## Calculated gap between filled and empty levels and defect formation energy for point defects in crystals that contain silicon

The table below lists gap between filled and empty levels and defect formation energy for 10 point defects in crystals that contain silicon, calculated with PBE in VASP 6.6.1.

```
crystal    crystal structure                                                                      defect  gap between filled and empty levels (eV)  defect formation energy (eV)
SiC                 wurtzite                                            H interstitial, cell of 49 atoms                                      0.00                          2.92
Si2Ge                   C2/m                        Si vacancy (next to 2 Ge and 2 Si), cell of 35 atoms                                      0.00                          3.02
SiGe4SnN8                R3m                                  Ge vacancy (4-fold site), cell of 27 atoms                                      0.00                          7.55
Si7Ge3                   R3m                                  Ge vacancy (site 3 of 3), cell of 29 atoms                                      0.00                          3.48
ScInSi2O7                 C2                                           Li interstitial, cell of 34 atoms                                      0.00                          0.03
TiSiO4                 I-4m2  Ti interstitial, −1.5% biaxial strain in the (001) plane, cell of 25 atoms                                      0.26                          2.98
Si7Ge                  P-43m                 Ge-on-Si antisite (next to 1 Ge and 3 Si), cell of 32 atoms                                      0.42                         -0.03
Si5Ge2                  R-3m                           Ge-on-Si antisite (site 2 of 5), cell of 42 atoms                                      0.56                         -0.05
Si4SnC5                  R3m                                           Sn interstitial, cell of 31 atoms                                      0.64                          9.12
MgSiO3                   R32                         O vacancy (next to 2 Mg and 2 Si), cell of 39 atoms                                      2.73                          6.07
```

Among the 3 crystals that contain oxygen, the mean gap between filled and empty levels is 1.00 eV, compared with 0.23 eV for the remaining ones. Knowing the gap between filled and empty levels of a crystal here says little about its defect formation energy.

For the defect energies, the defects are neutral and the pure elements serve as the source and sink of atoms.